## Films with (100) faces and their electron affinity, band gap and ionisation energy

For this table we took 10 films with (100) faces and ran PBEsol calculations in GPAW to get their electron affinity, band gap and ionisation energy. The geometries came from an earlier relaxation with LDA.

```json
[
  {"crystal": "Li2HfO3(100)", "crystal structure": "C2/m", "film": "4.7 Å", "electron affinity (eV)": 1.85, "band gap (eV)": 4.0, "ionisation energy (eV)": 5.8},
  {"crystal": "ZrTiO4(100)", "crystal structure": "I-4m2", "film": "3.9 Å", "electron affinity (eV)": 3.64, "band gap (eV)": 3.5, "ionisation energy (eV)": 7.2},
  {"crystal": "PbClF(100)", "crystal structure": "P4/nmm", "film": "10.0 Å", "electron affinity (eV)": 2.86, "band gap (eV)": 3.4, "ionisation energy (eV)": 6.2},
  {"crystal": "TiO2(100)", "crystal structure": "C2/m", "film": "17.3 Å", "electron affinity (eV)": 4.78, "band gap (eV)": 2.7, "ionisation energy (eV)": 7.5},
  {"crystal": "YBiTeO2(100)", "crystal structure": "I4mm", "film": "7.8 Å", "electron affinity (eV)": 2.68, "band gap (eV)": 1.3, "ionisation energy (eV)": 4.0},
  {"crystal": "GaInSb2(100)", "crystal structure": "Pmn2_1", "film": "8.8 Å", "electron affinity (eV)": 3.84, "band gap (eV)": 1.0, "ionisation energy (eV)": 4.8},
  {"crystal": "GaTlSe2(100)", "crystal structure": "I4/mcm", "film": "7.8 Å", "electron affinity (eV)": 4.79, "band gap (eV)": 0.8, "ionisation energy (eV)": 5.6},
  {"crystal": "Sc2SeS2(100)", "crystal structure": "I-4m2", "film": "7.6 Å", "electron affinity (eV)": 5.25, "band gap (eV)": 0.4, "ionisation energy (eV)": 5.7},
  {"crystal": "Si2GeC(100)", "crystal structure": "Pmn2_1", "film": "8.4 Å", "electron affinity (eV)": 4.45, "band gap (eV)": 0.3, "ionisation energy (eV)": 4.8},
  {"crystal": "GaCu2BSe4(100)", "crystal structure": "I-4", "film": "13.3 Å", "electron affinity (eV)": 4.68, "band gap (eV)": 0.3, "ionisation energy (eV)": 5.0}
]
```

- Crystals whose electron affinity was larger usually had a band gap that was smaller, with some exceptions.
- GaTlSe2(100) and Si2GeC(100) were among the cases that broke the trend. With 4.79 eV, GaTlSe2(100) had an electron affinity that was larger than the 4.45 eV of Si2GeC(100), and still its band gap of 0.8 eV was larger than the 0.3 eV of Si2GeC(100).
- When we split the table, the 4 crystals that contain oxygen averaged a band gap of 2.9 eV and the rest one of 1.0 eV.